Calculated band gaps for crystals that contain oxygen

We calculate the band gaps of 8 crystals that contain oxygen with PBE in GPAW 26.7.0 and collect the values in the table below. All structures were relaxed with PBEsol before these calculations. Unlike the other columns, the mean atomic mass follows directly from the formula. We expect the band gaps from PBE to fall below the measured ones, as they usually do.

| crystal | band gap (eV) | mean atomic mass (u) |
|---|---|---|
| IrWO4 (P2_1/c) | 0.000 | 73.3 |
| ScCuTeO (Pmm2) | 0.000 | 63.0 |
| ZrNbO4 (P-4m2) | 0.000 | 41.4 |
| NbNO (I4_1md) | 1.086 | 41.0 |
| WTeO6 (R-3) | 1.661 | 50.9 |
| Li2BiAsO6 (R3) | 1.793 | 39.4 |
| LuYBi2O6 (P3m1) | 2.169 | 77.8 |
| Ca2HfSnO6 (P4/mmm) | 2.992 | 47.3 |

Across these crystals, the band gap does not follow the mean atomic mass in any clear way.